Density of states near the Fermi level, work function and surface energy of films with (001) faces

The table below lists the density of states near the Fermi level, work function and surface energy of 9 films with (001) faces, as calculated with PBEsol in VASP.

```json
[
  {"crystal": "VNi2(001)", "crystal structure": "Immm", "film": "11.3 Å", "DOS within 0.2 eV of the Fermi level (states/eV per atom)": 1.193, "work function (eV)": 4.99, "surface energy (J/m²)": 3.06},
  {"crystal": "OsO2(001)", "crystal structure": "rutile", "film": "8.0 Å", "DOS within 0.2 eV of the Fermi level (states/eV per atom)": 0.457, "work function (eV)": 4.11, "surface energy (J/m²)": 2.35},
  {"crystal": "ZrTi4N5(001)", "crystal structure": "Immm", "film": "15.1 Å", "DOS within 0.2 eV of the Fermi level (states/eV per atom)": 0.434, "work function (eV)": 3.06, "surface energy (J/m²)": 2.91},
  {"crystal": "Sr2CrO4(001)", "crystal structure": "I4/mmm", "film": "12.5 Å", "DOS within 0.2 eV of the Fermi level (states/eV per atom)": 0.398, "work function (eV)": 2.55, "surface energy (J/m²)": 0.64},
  {"crystal": "Au(001)", "crystal structure": "fcc", "film": "4.1 Å", "DOS within 0.2 eV of the Fermi level (states/eV per atom)": 0.373, "work function (eV)": 5.39, "surface energy (J/m²)": 1.23},
  {"crystal": "MnO(001)", "crystal structure": "rock salt", "film": "8.7 Å", "DOS within 0.2 eV of the Fermi level (states/eV per atom)": 0.359, "work function (eV)": 3.15, "surface energy (J/m²)": 0.63},
  {"crystal": "BeAu(001)", "crystal structure": "P2_13", "film": "7.0 Å", "DOS within 0.2 eV of the Fermi level (states/eV per atom)": 0.309, "work function (eV)": 4.94, "surface energy (J/m²)": 1.35},
  {"crystal": "Hf2TiC3(001)", "crystal structure": "Immm", "film": "9.6 Å", "DOS within 0.2 eV of the Fermi level (states/eV per atom)": 0.258, "work function (eV)": 3.34, "surface energy (J/m²)": 3.81},
  {"crystal": "ScN(001)", "crystal structure": "rock salt", "film": "13.4 Å", "DOS within 0.2 eV of the Fermi level (states/eV per atom)": 0.017, "work function (eV)": 3.58, "surface energy (J/m²)": 1.35}
]
```

Within this table, the surface energy and the work function show no clear relation to each other. Of all entries, the surface energy is highest for Hf2TiC3(001) and lowest for MnO(001), the values being 3.81 J/m² and 0.63 J/m² respectively. A mean surface energy of 1.21 J/m² is found for the 3 entries that contain oxygen, compared with 2.29 J/m² for the rest of the table.